This brief covers 17 oxygen interstitials. For each, it gives defect formation energy and density of states near the Fermi level. The values come from PBEsol calculations run in VASP.

| crystal | crystal structure | defect | defect formation energy (eV) | DOS within 0.4 eV of the Fermi level (states/eV per atom) |
|---|---|---|---|---|
| FeNi | P4/mmm | O interstitial, cell of 33 atoms | 0.29 | 0.85 |
| Zr2Ga | I4/mcm | O interstitial, cell of 25 atoms | -5.08 | 0.84 |
| ScSe | NiAs type | O interstitial, cell of 37 atoms | -2.80 | 0.61 |
| V2H | I4_1/amd | O interstitial, cell of 25 atoms | -2.88 | 0.60 |
| ZrMoN2 | P-6m2 | O interstitial, cell of 33 atoms | -1.27 | 0.44 |
| Sr2CuAsO6 | Fm-3m | O interstitial, cell of 41 atoms | 2.80 | 0.39 |
| MnB2 | P6/mmm | O interstitial, cell of 25 atoms | 3.22 | 0.39 |
| Al4CuIr | I422 | O interstitial, cell of 25 atoms | -4.11 | 0.36 |
| NbC | I4/mmm | O interstitial, −0.8% biaxial strain in the (001) plane, cell of 33 atoms | 2.07 | 0.33 |
| LaIrSi3 | I4mm | O interstitial, cell of 26 atoms | -2.83 | 0.30 |
| PdPtGe2 | Pmn2_1 | O interstitial, cell of 33 atoms | 0.41 | 0.29 |
| ZrHfN2 | P-6m2 | O interstitial, cell of 37 atoms | -0.71 | 0.25 |
| HfTiCN | R3m | O interstitial, cell of 29 atoms | 0.68 | 0.24 |
| Al3Pd2 | P-3m1 | O interstitial, cell of 31 atoms | -1.92 | 0.24 |
| RuTe2 | Pa-3 | O interstitial, cell of 25 atoms | 0.68 | 0.13 |
| Ga5Sb4As | R3m | O interstitial, cell of 31 atoms | -1.63 | 0.03 |
| Ba3Ti2TaO9 | P4/mmm | O interstitial, cell of 31 atoms | -0.20 | 0.00 |

The density of states near the Fermi level spans from 0.00 states/eV per atom for the O interstitial in Ba3Ti2TaO9 to 0.85 states/eV per atom for the O interstitial in FeNi. There is no clear pattern between the density of states near the Fermi level and the defect formation energy in this data. Compare the O interstitial in FeNi and the O interstitial in Zr2Ga. Their densities of states near the Fermi level are 0.85 states/eV per atom and 0.84 states/eV per atom, nearly equal. Their defect formation energies are 0.29 eV and -5.08 eV, clearly apart.

The defects are neutral. Their energies refer to atoms exchanged with the pure elements.